### Calculated minimum direct gap, mean nearest-neighbour distance and formation energy for crystals of space group C2/m

The table below lists the minimum direct gap, mean nearest-neighbour distance and formation energy of 12 crystals of space group C2/m, all calculated with PBEsol in Quantum ESPRESSO.

| crystal | minimum direct gap (eV) | mean nearest-neighbour distance (Å) | formation energy (eV/atom) |
|---|---|---|---|
| Si3SnO8 | 3.3 | 1.804 | -2.437 |
| LaAlCu2O4 | 1.6 | 1.890 | -2.035 |
| In4SiO8 | 1.5 | 1.962 | -1.766 |
| Li2ZnGeO4 | 2.9 | 1.967 | -1.851 |
| Sc2Sn2O7 | 3.0 | 1.971 | -2.453 |
| Sr2CuAuO4 | 1.2 | 2.080 | -1.648 |
| BaHf2O5 | 3.9 | 2.085 | -3.451 |
| InBiO3 | 1.9 | 2.170 | -1.355 |
| Sc4InN5 | 1.3 | 2.208 | -1.630 |
| Sc3InN4 | 1.4 | 2.217 | -1.520 |
| YScInN3 | 1.5 | 2.269 | -1.220 |
| HfSi3S8 | 0.3 | 2.289 | -0.655 |

There is a general tendency for the mean nearest-neighbour distance to be larger where the formation energy is higher, with some exceptions. The trend breaks for In4SiO8 relative to BaHf2O5, where a higher formation energy (-1.766 eV/atom rather than -3.451 eV/atom) comes with a mean nearest-neighbour distance that is smaller, namely 1.962 Å rather than 2.085 Å. Likewise, the formation energy of LaAlCu2O4 is higher than that of Sc2Sn2O7 (-2.035 eV/atom compared with -2.453 eV/atom), although its mean nearest-neighbour distance (1.890 Å) is smaller than the 1.971 Å found for Sc2Sn2O7. The mean nearest-neighbour distance spans from 1.804 Å for Si3SnO8 up to 2.289 Å for HfSi3S8.